## Results for crystals that contain nitrogen: densities

We consider 8 crystals that contain nitrogen. Their densities were computed in VASP 6.6.1 at the PBE level and are listed below. One column differs in kind. The mean atomic mass follows from the formula and is not a calculated result.

```
crystal     structure  density (g/cm³)  mean atomic mass (u)
CsW2N6          Fd-3m              6.3                    65
AlGa6N7          C2/m              6.7                    39
Zr4Hf3N7         Immm              9.9                    71
Ta2RuN3         P-62m             12.5                    84
ZrSi3Ge2N8         Pm              4.1                    31
Hf2CrN3         P-3m1             11.7                    75
TaNbN2           P31m             10.9                    75
Al4Ga4AsN7         Pm              4.7                    35
```

Among these crystals, the density of Ta2RuN3 is highest, namely 12.5 g/cm³. That of ZrSi3Ge2N8 is lowest, namely 4.1 g/cm³. Crystals with a higher density tend to have a higher mean atomic mass as well. The rule is not strict. Compare AlGa6N7 and CsW2N6. The density of AlGa6N7 is higher, at 6.7 g/cm³ against 6.3 g/cm³. Yet its mean atomic mass is lower: 39 u against 65 u. The atoms of CsW2N6 are heavier than those of AlGa6N7. Even so, CsW2N6 is less dense. Each atom takes up more room, with 17.2 Å³ against 9.6 Å³. This fully accounts for the difference. Volumes from PBE tend to be slightly too large compared with measurement. As a consequence, densities come out slightly too low.